This table gives calculated formation energy and volume per atom for 16 crystals that contain silver. The method is SevenNet-0, and the calculations were done in SevenNet.

| crystal | structure | formation energy (eV/atom) | volume per atom (Å³) |
|---|---|---|---|
| Li2AgF4 | Cmmm | -2.10 | 12.890 |
| BaYCuAgO5 | P4mm | -1.73 | 14.151 |
| Cu2AgAu | Pmm2 | 0.05 | 15.251 |
| GaCd2AgO4 | Aem2 | -1.10 | 15.648 |
| ScAgSO | I-4m2 | -1.42 | 16.062 |
| CuAg3 | P6_3/mmc | 0.07 | 16.549 |
| TaAg2Pt2 | Cm | -0.24 | 16.566 |
| In3Ag5O4 | Pm | -0.45 | 18.001 |
| AgAu2 | CdI2 type | -0.04 | 18.114 |
| K3AgH2N2 | R3m | 0.08 | 18.812 |
| Cu2AgAuSn2 | I4mm | -0.05 | 18.849 |
| LaAgO2 | P6_3/mmc | -2.24 | 19.813 |
| AgAu2N | P4/mmm | 0.70 | 19.879 |
| Na3Ag3P2 | Pmmm | -0.04 | 24.822 |
| CuAgHgSnSe4 | Aem2 | -0.23 | 27.560 |
| Cs2AgBiCl6 | Fm-3m | -1.44 | 32.903 |

At one end of the volume per atom column stands Cs2AgBiCl6 with 32.903 Å³. At the other end stands Li2AgF4 with 12.890 Å³. The formation energy does not follow the volume per atom in any consistent way here. The volume per atom alone does not settle the formation energy. LaAgO2 and AgAu2N are close in volume per atom (19.813 Å³, 19.879 Å³) yet differ clearly in formation energy (-2.24 eV/atom, 0.70 eV/atom).